We report calculated volume per atom, minimum optical phonon frequency and formation energy for 11 crystals of space group P4/mmm that contain selenium. Calculations used MACE-MPA-0 in MACE.

```
crystal      volume per atom (Å³)  min. optical phonon at Γ (cm⁻¹)  formation energy (eV/atom)
CaLi4Se2I2                 27.510                            36.83                      −1.345
Cd2Sn2Te3Se                29.444                           −52.56                      −0.339
NaLaTi2Se6                 25.049                           −60.15                      −1.176
La2TiAlSe6                 24.058                           −61.37                      −1.240
Pb6TeSe2S3                 29.819                           −69.83                      −0.500
Ge2Sn2Te3Se                28.680                           −99.32                      −0.201
NbSnPb2Se6                 28.494                          −110.25                      −0.221
BaSnSeO2                   20.573                          −110.56                      −1.547
ZrPbSeO2                   19.756                          −142.37                      −1.924
Mn6Zn2SeC                  14.341                          −159.48                       0.358
Zn2Co6SeC                  13.150                          −223.43                       0.419
```

The minimum optical phonon frequency ranges from −223.43 cm⁻¹ for Zn2Co6SeC to 36.83 cm⁻¹ for CaLi4Se2I2. The data show a general trend of minimum optical phonon frequency rising with volume per atom. Pb6TeSe2S3 deviates from this trend: its volume per atom (29.819 Å³) exceeds that of CaLi4Se2I2 (27.510 Å³), yet its minimum optical phonon frequency (−69.83 cm⁻¹) is lower than that of CaLi4Se2I2 (36.83 cm⁻¹). A second exception is Ge2Sn2Te3Se against NaLaTi2Se6: the volume per atom of Ge2Sn2Te3Se is larger (28.680 Å³ against 25.049 Å³), yet its minimum optical phonon frequency is lower (−99.32 cm⁻¹ against −60.15 cm⁻¹).

In the table, imaginary phonon frequencies are given as negative values. Their presence shows that the structure is not stable in this configuration.